**Density and volume per atom across crystals that contain indium**

Below are 14 crystals that contain indium with their density and volume per atom, calculated with MS-PBEl using VASP.

```
crystal,structure,density (g/cm³),volume per atom (Å³)
InSb,wurtzite,5.525,35.550
AgInTe2,I-42d,5.832,34.014
GaInTe2,I4/mcm,5.941,30.725
InSb,Cmcm,7.031,27.936
In7Au4Sn,P-43m,10.036,23.582
ScInS2,R-3m,3.994,23.274
In7CuAu4,P-43m,10.197,22.460
CaInAsO,P6_3mc,4.634,22.020
In4CoPd,P4/mmm,8.405,20.568
Al7InAs8,P-3m1,4.948,18.940
InAu3,Pmm2,16.048,18.256
Al7InP8,P-3m1,3.413,16.769
In2O3,R-3c,7.032,13.111
In2Ni6C,Fm-3m,9.256,11.836
```

By density, InAu3 comes out on top with 16.048 g/cm³ and Al7InP8 at the bottom with 3.413 g/cm³. There is no obvious link between the density and the volume per atom here.

The density follows from two numbers: the mean atomic mass and the volume per atom. Mass in u over volume in Å³, times 1.6605, gives g/cm³. In the table, 3 crystals contain gold. Their mean density is 12.094 g/cm³, compared with 6.001 g/cm³ for the rest. InSb (Cmcm) and In2O3 are almost level in density, at 7.031 g/cm³ and 7.032 g/cm³. In volume per atom they are well apart, at 27.936 Å³ and 13.111 Å³.